**Crystals of space group P-4m2 and their calculated lattice parameter a and transverse speed of sound**

For 9 crystals of space group P-4m2, the lattice parameter a and transverse speed of sound were calculated with SevenNet-l3i5+D3(BJ), using SevenNet. The results are given in the table below.

```
crystal,a (Å),transverse speed of sound (km/s)
InBN2,2.907,4.0
Al2AsP,3.924,3.4
GaInN2,3.359,3.2
Ga2AsP,3.922,2.7
Ti2NiPtGe2,4.031,2.4
In2AsP,4.237,2.3
Zr2NiPtGe2,4.231,2.2
Hf2NiPtGe2,4.203,2.0
ZnCdSe2,4.136,1.6
```

Of all crystals listed, InBN2 has the highest transverse speed of sound (4.0 km/s), while ZnCdSe2 has the lowest (1.6 km/s). On the whole, a larger lattice parameter a goes together with a lower transverse speed of sound in this table.

One exception concerns In2AsP and ZnCdSe2. The lattice parameter a is larger for In2AsP (4.237 Å) than for ZnCdSe2 (4.136 Å), while the transverse speed of sound of In2AsP, at 2.3 km/s, is higher than that of ZnCdSe2, at 1.6 km/s. The series Al2AsP 3.4 km/s, Ga2AsP 2.7 km/s, In2AsP 2.3 km/s exchanges one element for the next heavier member of its group. At each step, the transverse speed of sound becomes smaller.